For 18 crystals that contain tin, the mean nearest-neighbour distance, elastic constant C44 and formation energy were computed with rVV10 using the unnamed plane-wave code, and the results are collected in the following table.

```
crystal      structure  mean nearest-neighbour distance (Å)  C44 (GPa)  formation energy (eV/atom)
PtSnS4           P-3m1                                2.526         13                     −0.4741
Sn3TeSe8          R-3m                                2.793          8                     −0.2103
Pt3SnS8          P-3m1                                2.453         20                     −0.4913
PtSnSe2S2         P3m1                                2.592         12                     −0.3845
Nb3SnS8          P-3m1                                2.517         13                     −0.9315
Sn3I5Br           P3m1                                3.191          7                     −0.9106
SnO             P4/nmm                                2.267         24                     −1.4408
TiSnSeS3          P3m1                                2.553          8                     −0.8608
GeSnSeS3          P3m1                                2.581         10                     −0.3217
SnSb2Te2Se2        R3m                                2.983         25                     −0.2496
HfSnSe2S2         P3m1                                2.649          8                     −0.9323
Cu2SnCl6           R-3                                2.279          5                     −0.8895
HfSnSeS3          P3m1                                2.618          8                     −0.9895
GeSnSb4Te8        R-3m                                3.088         28                     −0.1463
BaSnO2            P4mm                                2.366         29                     −2.0924
SnI2              R-3m                                3.234          7                     −0.8846
ZrSn3S8          P-3m1                                2.614         10                     −0.7985
ZnGe2SnO5         P3m1                                2.053          4                     −1.2628
```

The elastic constants C44 range from 4 GPa for ZnGe2SnO5 to 29 GPa for BaSnO2. For the crystals listed here, the elastic constant C44 and the formation energy appear to be unrelated.